**Computed ionisation energy, minimum direct gap and surface energy for films with (10-10) faces**

The table lists the ionisation energy, minimum direct gap and surface energy of 8 films with (10-10) faces, as calculated with PBE in Quantum ESPRESSO 7.5.

```
crystal               crystal structure    film  ionisation energy (eV)  minimum direct gap (eV)  surface energy (J/m²)
Mg3Cd3Te2SeS3(10-10)               P31m  13.0 Å                   5.930                      1.8                    0.2
MgTe(10-10)                    wurtzite   4.0 Å                   5.817                      2.9                    0.2
HgS(10-10)                     wurtzite   3.7 Å                   5.475                      0.9                    0.1
CdTe(10-10)                    wurtzite   4.0 Å                   5.371                      1.7                    0.2
GaP(10-10)                     wurtzite  13.4 Å                   5.232                      1.5                    0.6
GaIn5P6(10-10)                     P31m  12.5 Å                   5.207                      1.2                    0.5
ZnS(10-10)                       P6_3mc   4.4 Å                   4.971                      0.7                    0.7
Sc2AlN3(10-10)                    P-3m1  13.4 Å                   3.909                      1.0                    2.9
```

In general, the ionisation energy is lower where the surface energy is higher. One exception is given by Mg3Cd3Te2SeS3(10-10) and HgS(10-10), with values of surface energy of 0.2 J/m² and 0.1 J/m² and values of ionisation energy of 5.930 eV and 5.475 eV. Here the crystal with the higher surface energy, Mg3Cd3Te2SeS3(10-10), has the higher ionisation energy. The surface energy ranges from 0.1 J/m² for HgS(10-10) to 2.9 J/m² for Sc2AlN3(10-10).